## Calculated minimum optical phonon frequency and band gap of crystals that contain lithium

The table lists the minimum optical phonon frequency and band gap of 13 crystals that contain lithium. All values come from calculations with PBEsol in VASP.

\begin{tabular}{lrrr}
\hline
crystal & structure & min. optical phonon at Γ (cm⁻¹) & band gap (eV) \\
\hline
Li5BrCl4 & I4/mmm & 62.5 & 5.712 \\
RbLiMgF4 & P4/mmm & -58.1 & 5.531 \\
NaLiO & P4/nmm & 171.0 & 3.356 \\
LiAl2AgS4 & I-4 & 64.6 & 2.695 \\
Li2O & Pn-3m & -75.7 & 2.676 \\
KLiH2Se2 & P-4m2 & -263.4 & 2.245 \\
LiO & P-6m2 & 224.2 & 1.637 \\
LiH & P6\_3/mmc & 355.0 & 1.509 \\
Na7LiO4 & C2/m & -112.3 & 1.308 \\
Li3N & P6/mmm & -96.6 & 1.081 \\
LiPt2S3 & R-3m & 75.1 & 0.776 \\
LiCdAg2 & P4/mmm & 90.3 & 0.000 \\
Li3Pt & Fm-3m & 205.6 & 0.000 \\
\hline
\end{tabular}

The table reveals no clear link between the band gap and the minimum optical phonon frequency. No crystal here exceeds LiH in minimum optical phonon frequency (355.0 cm⁻¹), and none falls below KLiH2Se2 (−263.4 cm⁻¹). The table lists imaginary frequencies as negative numbers. Any such entry means that the structure is unstable in this form.